### Band gaps for crystals that contain sulfur

Calculations with optB86b-vdW+U in VASP 6.6.1 provided the band gaps for the 8 crystals that contain sulfur in the following table. All calculations use structures relaxed beforehand with PBEsol. Unlike the other columns, the mean atomic mass follows from the formula alone and was not calculated.

| crystal | structure | band gap (eV) | mean atomic mass (u) |
|---|---|---|---|
| Zn5SeS4 | I-4m2 | 2.32 | 53.4 |
| Ce2SO2 | P-3m1 | 1.64 | 68.9 |
| KMnCuS2 | I-4m2 | 1.52 | 44.3 |
| KCdCuS2 | I-4m2 | 1.38 | 55.8 |
| Cd5SeS4 | I-4m2 | 0.87 | 76.9 |
| Pb5SeS4 | I-4m2 | 0.54 | 124.3 |
| Hg5SeS4 | I-4m2 | 0.00 | 121.0 |
| Gd4BiSbS4 | P4/mmm | 0.00 | 108.8 |

Where the mean atomic mass is higher, the band gap is in most cases smaller. For Pb5SeS4 and Gd4BiSbS4, the tendency is reversed. Although Pb5SeS4 has the higher mean atomic mass (124.3 u against 108.8 u), its band gap of 0.54 eV is larger than that of Gd4BiSbS4, 0.00 eV.